**Computed band gap and surface energy of films that contain selenium**

The table below holds calculated values of band gap and surface energy for 13 films that contain selenium. All of them come from r2SCAN runs in VASP.

```
crystal             crystal structure    film  band gap (eV)  surface energy (J/m²)
Be4CdSe2S3(11-20)                 R3m   5.4 Å          2.899                  0.443
MgCdSeS(11-20)                   P3m1   6.2 Å          2.771                  0.473
Cd3Hg2Se2S3(11-20)                R3m   8.6 Å          1.445                  0.305
InAgSe2(11-20)                   P3m1   4.3 Å          2.130                  0.196
Ge2SnTe2Se(11-20)                P3m1   4.2 Å          1.085                  0.208
CdHg2Te2Se(11-20)                P3m1   4.6 Å          1.784                  0.156
Pb4TeSeS2(100)                   C2/m  14.1 Å          1.448                  0.391
LiInSe2(010)                   Pna2_1  12.6 Å          2.308                  0.429
In2TeSe(11-20)                   R-3m   4.2 Å          0.000                  0.271
Pb4Te2SeS(010)                   C2/m   6.6 Å          0.191                  0.518
Hg2SeS(11-20)                    P3m1   6.4 Å          1.329                  0.208
Cd2SeS(11-20)                    R-3m   5.9 Å          0.000                  0.792
ZnCdSe2(010)                   Pmc2_1  21.6 Å          1.586                  0.358
```

Sorting by the surface energy leaves the band gap without any clear pattern. The surface energy peaks at 0.792 J/m² for Cd2SeS(11-20) and bottoms out at 0.156 J/m² for CdHg2Te2Se(11-20). Of the crystals, 3 contain mercury. Their mean surface energy is 0.223 J/m², compared with 0.408 J/m² for the rest.